With MACE 0.3.16, the substitution energy and change in volume per atom were computed at the MACE-MPA-0 level for 15 point defects in crystals that contain calcium, which are collected in the following table.

```
crystal     crystal structure                      defect  substitution energy (eV)  change in volume (%)
Ca3VAs2C                P-6m2  Sb-doped, cell of 28 atoms                      -1.5                  6.46
CaCdGeP2               P6_3mc  Al-doped, cell of 30 atoms                      -1.2                 -1.83
CaRh2             cubic Laves  Pt-doped, cell of 24 atoms                      -1.0                  0.15
CaCdBiF                P4/nmm  Te-doped, cell of 32 atoms                      -0.8                 -0.26
CaPdBr6                   R-3  Pt-doped, cell of 32 atoms                      -0.4                  0.11
CaMgNi4                 F-43m  In-doped, cell of 24 atoms                      -0.1                  0.87
CaPd2Si2               I4/mmm  Ge-doped, cell of 25 atoms                       0.1                  0.71
Sr3CaSe4                Pm-3m  Ba-doped, cell of 32 atoms                       0.3                  1.38
CaCu2SnSe4                I-4  Co-doped, cell of 32 atoms                       0.7                 -0.10
Ca3AsCl3                Pm-3m   S-doped, cell of 28 atoms                       1.0                  0.81
CaZn2P2                 P-3m1  Ge-doped, cell of 30 atoms                       1.5                  1.27
CaLaAlO4                 I4mm  Ge-doped, cell of 35 atoms                       4.5                  0.92
CaSiO3                    P-1  Ga-doped, cell of 30 atoms                       4.9                  2.94
CaAlF5                   C2/c  Ge-doped, cell of 28 atoms                       6.1                  3.54
CaMgF4                 P4/mmm  Ag-doped, cell of 24 atoms                       8.3                 -0.27
```

From these values, no systematic dependence of the change in volume per atom on the substitution energy can be identified. The 3 crystals that contain fluorine have a mean substitution energy of 4.5 eV, the remaining ones a mean of 0.7 eV.

Defects are modelled as neutral. The atoms added or removed are exchanged with the pure elements in the energies given.